Sheets that contain iodine and their calculated electron affinity, ionisation energy and minimum direct gap

Here we collect 11 sheets that contain iodine together with their electron affinity, ionisation energy and minimum direct gap. Every value was calculated with LDA, using GPAW. The atomic positions and cell shapes come from an earlier relaxation with r2SCAN+D3(BJ).

```
crystal           form  electron affinity (eV)  ionisation energy (eV)  minimum direct gap (eV)
Mg4I5Br3  single layer                   2.925                   6.744                    3.820
MgI2          3 layers                   3.028                   6.690                    3.712
PbI2      single layer                   4.204                   6.571                    2.726
YSbI6         2 layers                   3.628                   6.226                    2.607
BiI3          2 layers                   4.277                   6.635                    2.381
SbAsI6    single layer                   3.991                   6.003                    2.136
SbI3          2 layers                   3.990                   6.038                    2.085
BiSbS2I2      2 layers                   4.177                   5.671                    1.495
ZrIN          2 layers                   4.840                   6.051                    1.211
HgI2          5 layers                   5.017                   6.160                    1.143
SnPbI6        2 layers                   5.593                   6.330                    0.814
```

The minimum direct gap ranges from 0.814 eV for SnPbI6 up to 3.820 eV for Mg4I5Br3. The electron affinity and the minimum direct gap tend to move in opposite directions: crystals with a larger electron affinity usually have a smaller minimum direct gap. PbI2 and SbI3 go against the tendency. Although the electron affinity of PbI2 is larger (4.204 eV versus 3.990 eV), its minimum direct gap is larger than that of SbI3 (2.726 eV versus 2.085 eV). Likewise, BiI3 has a larger electron affinity than BiSbS2I2 (4.277 eV and 4.177 eV), while its minimum direct gap is larger: 2.381 eV for BiI3 and 1.495 eV for BiSbS2I2. Take PbI2 and BiSbS2I2: their electron affinities (4.204 eV and 4.177 eV) are close, while their minimum direct gaps (2.726 eV and 1.495 eV) are clearly apart.